Listed below are 14 point defects in crystals that contain molybdenum with their change in volume per atom, distance to the site's neighbours and maximum gap near the Fermi level, as obtained from r2SCAN+D3(BJ)-ATM calculations in the unnamed plane-wave code.

```
crystal,crystal structure,defect,change in volume (%),mean distance to neighbours (Å),max. gap near the Fermi level (eV)
Mo2Te3Se,P3m1,"Bi-doped, cell of 24 atoms",1.0,2.818,0.42
WMo3SeS7,P3m1,"I-doped, cell of 48 atoms",1.4,2.804,0.71
MoS2,R3m,"I-doped, cell of 48 atoms",2.5,2.786,0.81
Mo3Se4,R-3,12.5% Te,1.6,2.737,1.01
Ba3MoO6,C2/m,"P-doped, cell of 30 atoms",4.3,2.598,1.11
MoSeS,R3m,"Br-doped, −3% biaxial strain in the (0001) plane, cell of 36 atoms",0.8,2.589,1.14
Mo4Se3S5,P3m1,"As-doped, cell of 36 atoms",-0.6,2.527,0.40
WMo3S8,Cm,"Ta-doped, cell of 48 atoms",-0.3,2.438,0.65
MoSe2,R3m,"P-doped, −0.75% biaxial strain in the (0001) plane, cell of 36 atoms",-1.6,2.396,0.94
WMoS4,P-6m2,25% V,-1.3,2.348,0.87
ZnMoO4,P2/c,"Ag-doped, cell of 24 atoms",3.6,2.210,1.22
Sr2ZnMoO6,I4/m,"W-doped, cell of 40 atoms",0.2,1.915,2.59
SrMoO4,I4_1/a,"Ti-doped, cell of 24 atoms",0.5,1.834,3.01
CaMoO4,I4_1/a,"W-doped, cell of 48 atoms",0.0,1.787,3.83
```

Among the listed crystals, the maximum gap near the Fermi level of W-doped CaMoO4 is largest and that of As-doped Mo4Se3S5 is smallest, with 3.83 eV and 0.40 eV respectively. In general, a larger distance to the site's neighbours goes with a smaller maximum gap near the Fermi level in this table, although the relation does not hold for every pair. An exception to this tendency is I-doped MoS2: its distance to the site's neighbours is larger than that of As-doped Mo4Se3S5 (2.786 Å against 2.527 Å), yet its maximum gap near the Fermi level is larger (0.81 eV against 0.40 eV). When the table is divided into the 5 crystals that contain oxygen and the rest, mean values of the maximum gap near the Fermi level of 2.35 eV and 0.77 eV are found.